Elastic constant C44 and effective hole mass of crystals that contain tellurium: calculated values

The elastic constant C44 and effective hole mass of 7 crystals that contain tellurium are given below. These values come from calculations with rev-vdW-DF2 in CP2K 2026.2.

```
crystal	structure	C44 (GPa)	hole mass (mₑ)
AlInTe2	P-6m2	8	0.224
Sc4GeTe7	P-3m1	13	0.355
MoTe2	P6_3/mmc	17	1.285
Ba3Te2Se	P-6m2	21	0.391
Ca3Te2Se	P-6m2	24	0.410
GeBiSbTe4	R3m	28	0.076
Bi2TeS2	R-3m	29	0.446
```

Plotting the effective hole mass against the elastic constant C44 would give a scattered picture. In this table the two show no clear connection.